**Table of defect formation energy and maximum shift of a host atom for hydrogen interstitials in crystals that contain sulfur**

I ran PBEsol calculations in VASP for 11 hydrogen interstitials in crystals that contain sulfur and collected their defect formation energy and maximum shift of a host atom in the table below.

| crystal | crystal structure | defect | defect formation energy (eV) | max. shift of a host atom (Å) |
|---|---|---|---|---|
| Cd4SeS3 | P3m1 | H interstitial, cell of 33 atoms | 1.581 | 0.8 |
| InPS4 | I-4 | H interstitial, cell of 31 atoms | 1.356 | 0.7 |
| NaS | P-62m | H interstitial, cell of 37 atoms | 0.392 | 0.6 |
| ZnHgSeSO8 | Pm | H interstitial, cell of 25 atoms | -0.204 | 0.6 |
| ZnS | zinc blende | H interstitial, cell of 33 atoms | 2.388 | 0.6 |
| BaNa4S2Br2 | P4/mmm | H interstitial, cell of 37 atoms | 1.511 | 0.5 |
| Cr2FeS4 | spinel | H interstitial, cell of 29 atoms | 0.299 | 0.3 |
| MgSc2S4 | spinel | H interstitial, cell of 29 atoms | 1.308 | 0.2 |
| Zn6Te2SeS3 | Pmm2 | H interstitial, cell of 25 atoms | 1.871 | 0.2 |
| SnS2 | Fd-3m | H interstitial, cell of 25 atoms | 0.460 | 0.2 |
| NaYbS2 | R-3m | H interstitial, cell of 29 atoms | 1.858 | 0.1 |

No crystal in the table exceeds the H interstitial in ZnS in defect formation energy (2.388 eV), and none falls below the H interstitial in ZnHgSeSO8 (-0.204 eV). I see no clear relation between maximum shift of a host atom and defect formation energy in this table.

I treat the defects as neutral, with energies for exchanging atoms with the pure elements.